**A survey of films with (11-20) faces by calculated band gap, mean nearest-neighbour distance and surface energy**

Listed below are 6 films with (11-20) faces, each with its band gap, mean nearest-neighbour distance and surface energy as calculated with r2SCAN in the unnamed plane-wave code.

| crystal | crystal structure | film | band gap (eV) | mean nearest-neighbour distance (Å) | surface energy (J/m²) |
|---|---|---|---|---|---|
| Ti2AlN(11-20) | P6_3/mmc | 6.0 Å | 0.0 | 2.17 | 2.35 |
| WMoSi2C4(11-20) | P3m1 | 7.7 Å | 0.2 | 1.88 | 2.12 |
| Si3GeSnC3(11-20) | P3m1 | 6.7 Å | 0.6 | 1.93 | 0.99 |
| In2S3(11-20) | R-3c | 13.1 Å | 0.8 | 2.53 | 0.58 |
| GaInP2(11-20) | P3m1 | 4.0 Å | 2.2 | 2.34 | 0.56 |
| GaInSb2(11-20) | R3m | 6.8 Å | 0.3 | 2.70 | 0.49 |

A larger band gap is, for the most part, accompanied by a lower surface energy. Against this tendency, In2S3(11-20) has a larger band gap than GaInSb2(11-20) (0.8 eV against 0.3 eV) but a higher surface energy (0.58 J/m² against 0.49 J/m²).

For the 3 crystals that contain indium, the band gap averages 1.1 eV, whereas the other crystals average 0.3 eV. Of the crystals listed, GaInP2(11-20) has the largest band gap, 2.2 eV, and Ti2AlN(11-20) the smallest, 0.0 eV.